Computed ionisation energy and minimum direct gap of films that contain chlorine

Let's look at 7 films that contain chlorine. We use VASP 6.6.1 with PBE+D3(BJ) to calculate their ionisation energy and minimum direct gap, and the table sums them up. We take the crystal structures as relaxed beforehand with PBEsol, and compute everything here on top of them.

| crystal | crystal structure | film | ionisation energy (eV) | minimum direct gap (eV) |
|---|---|---|---|---|
| Na2BrCl(110) | P4/mmm | 5.8 Å | 6.7 | 4.73 |
| KClO4(001) | Pnma | 3.6 Å | 7.3 | 5.53 |
| Cu5I2Cl3(110) | – | 9 Å, I at the surface | 4.6 | 0.87 |
| Mg2BrCl3(11-20) | P-6m2 | 10.8 Å | 6.6 | 3.04 |
| CuCl(11-20) | wurtzite | 7.4 Å | 5.3 | 1.41 |
| KCl(001) | rock salt | 9.3 Å | 6.2 | 5.02 |
| CsRbCl2(110) | P4/mmm | 13.5 Å | 5.7 | 4.63 |

The table shows a clear tendency. Crystals whose ionisation energy is higher mostly have a minimum direct gap that is larger too. Compare Na2BrCl(110) with KCl(001). With 6.7 eV against 6.2 eV, Na2BrCl(110) has the higher ionisation energy, yet its minimum direct gap of 4.73 eV comes out smaller than the 5.02 eV we find for KCl(001). Of all these crystals, Cu5I2Cl3(110) shows the smallest minimum direct gap at 0.87 eV, while KClO4(001) reaches 5.53 eV, the largest minimum direct gap here.